Computed band gap and formation energy for crystals that contain rubidium

This table holds calculated band gap and formation energy for 14 crystals that contain rubidium, obtained with PBE in GPAW.

```
crystal              band gap (eV)  formation energy (eV/atom)
Rb5Hg3 (P3m1)                0.000                      −0.114
Rb6AsP (P-6m2)               0.000                      −0.213
CsRbAu2 (Heusler)            0.724                      −0.305
CsRbI8 (Pc)                  1.745                      −0.832
Rb2InAuI6 (Fm-3m)            0.000                      −0.893
Rb2Au2I3Cl3 (Fmm2)           0.553                      −0.927
Rb3VSe4 (I-42m)              1.336                      −0.974
RbBiO2 (R-3m)                0.804                      −1.216
RbLuTeSe (Pmm2)              1.653                      −1.255
CsRbSnCl6 (F-43m)            2.611                      −1.560
CsRbK2I2Br2 (I-4m2)          3.836                      −1.713
Rb3Cr2AgO8 (P-3m1)           2.455                      −1.775
Rb2Al2Bi2O7 (P-3m1)          3.190                      −2.005
RbF (zinc blende)            4.673                      −2.573
```

Rb5Hg3 had the highest formation energy, −0.114 eV/atom, and RbF the lowest, −2.573 eV/atom. Where the formation energy was higher, the band gap was usually smaller. This did not hold for CsRbI8 and RbBiO2. CsRbI8 had a higher formation energy (−0.832 eV/atom, against −1.216 eV/atom for RbBiO2), and yet its band gap was larger: 1.745 eV against 0.804 eV.